## Point defects in crystals that contain nickel: computed change in volume per atom and density of states near the Fermi level

For 13 point defects in crystals that contain nickel, the change in volume per atom and density of states near the Fermi level given here come from r2SCAN calculations run in GPAW.

```json
[
  {"crystal": "Ni2B", "crystal structure": "I4/mcm", "defect": "25% Ga", "change in volume (%)": 10.3, "DOS within 0.4 eV of the Fermi level (states/eV per atom)": 0.67},
  {"crystal": "YNi2B2C", "crystal structure": "I4/mmm", "defect": "25% Au", "change in volume (%)": 7.2, "DOS within 0.4 eV of the Fermi level (states/eV per atom)": 0.44},
  {"crystal": "CoNiSi4", "crystal structure": "R-3m", "defect": "25% Ge", "change in volume (%)": 3.9, "DOS within 0.4 eV of the Fermi level (states/eV per atom)": 0.20},
  {"crystal": "Hf4Ni7Ge6", "crystal structure": "Im-3m", "defect": "14.3% Pd", "change in volume (%)": 2.2, "DOS within 0.4 eV of the Fermi level (states/eV per atom)": 0.71},
  {"crystal": "NiPtIr2Si4", "crystal structure": "Pm", "defect": "25% Ga", "change in volume (%)": 2.2, "DOS within 0.4 eV of the Fermi level (states/eV per atom)": 0.28},
  {"crystal": "TiInNi2", "crystal structure": "Heusler", "defect": "25% Hf", "change in volume (%)": 2.2, "DOS within 0.4 eV of the Fermi level (states/eV per atom)": 0.71},
  {"crystal": "AlNi", "crystal structure": "P3m1", "defect": "16.7% Fe", "change in volume (%)": 1.3, "DOS within 0.4 eV of the Fermi level (states/eV per atom)": 0.58},
  {"crystal": "Mn2Ni5Pt", "crystal structure": "P4/mmm", "defect": "20% Cu", "change in volume (%)": 1.1, "DOS within 0.4 eV of the Fermi level (states/eV per atom)": 0.59},
  {"crystal": "Fe2Co3Ni3", "crystal structure": "P-4m2", "defect": "16.7% Li", "change in volume (%)": 0.6, "DOS within 0.4 eV of the Fermi level (states/eV per atom)": 0.68},
  {"crystal": "Ni3Ge", "crystal structure": "Cu3Au type", "defect": "25% Ga", "change in volume (%)": 0.1, "DOS within 0.4 eV of the Fermi level (states/eV per atom)": 0.76},
  {"crystal": "CaNiGeH", "crystal structure": "P4/nmm", "defect": "25% Ga", "change in volume (%)": 0.0, "DOS within 0.4 eV of the Fermi level (states/eV per atom)": 0.35},
  {"crystal": "NbNiSi", "crystal structure": "half-Heusler", "defect": "25% Co", "change in volume (%)": -0.5, "DOS within 0.4 eV of the Fermi level (states/eV per atom)": 0.66},
  {"crystal": "Al6CoNi", "crystal structure": "P-6m2", "defect": "16.7% Zn", "change in volume (%)": -0.8, "DOS within 0.4 eV of the Fermi level (states/eV per atom)": 0.19}
]
```

Ni2B with 25% Ga has the largest change in volume per atom in the table (10.3 %), and Al6CoNi with 16.7% Zn has the smallest change in volume per atom (-0.8 %). Sorting by change in volume per atom does not bring the densities of states near the Fermi level into any clear order.